**A look at minimum direct gaps in crystals of four elements**

What follows are the calculated minimum direct gaps of 14 crystals of four elements. The method was GLLB-SC, and the program was GPAW 26.7.0. Before these calculations, the structures had already been relaxed with r2SCAN. No calculation was needed for the mean atomic mass. The chemical formula fixes it.

```
crystal     structure  minimum direct gap (eV)  mean atomic mass (u)
SiSnPb2As4        I-4                    0.731                   108
AlInSbP          Pmm2                    0.772                    74
HfTiSn2S8        C2/m                    0.924                    60
Cd3TeSeS         Imm2                    1.263                    96
AlPb2BiO6       Fm-3m                    1.720                    75
ZrZnCu2Se4      I-42m                    1.951                    75
Mg2SiGeO6          Cm                    2.824                    25
Na3In2CoO6       C2/m                    3.093                    38
ZrTi2Pb3O9       Pmm2                    3.799                    64
TiSi2GeO8         P-1                    3.867                    25
NaTi2BiO6          R3                    4.674                    42
Ba2HfTiO6        P4mm                    4.807                    60
Sr2MgWO6         I4/m                    5.164                    48
ZnH8Br2N4        C2/m                    7.349                    19
```

The minimum direct gap spans a range from 0.731 eV for SiSnPb2As4 to 7.349 eV for ZnH8Br2N4. Look down the table, and a pattern appears. A larger minimum direct gap generally goes with a lower mean atomic mass.

Ba2HfTiO6 and Mg2SiGeO6 go against this tendency. Ba2HfTiO6 has the larger minimum direct gap, 4.807 eV against 2.824 eV. Yet its mean atomic mass is higher, 60 u against 25 u. One more pair runs against the pattern, ZrZnCu2Se4 and HfTiSn2S8. Of the two, ZrZnCu2Se4 has the larger minimum direct gap, 1.951 eV against 0.924 eV. Its mean atomic mass is still higher, at 75 u compared with 60 u for HfTiSn2S8. By minimum direct gap, ZrTi2Pb3O9 and TiSi2GeO8 are close to twins, at 3.799 eV and 3.867 eV. By mean atomic mass, they are clearly apart, at 64 u and 25 u.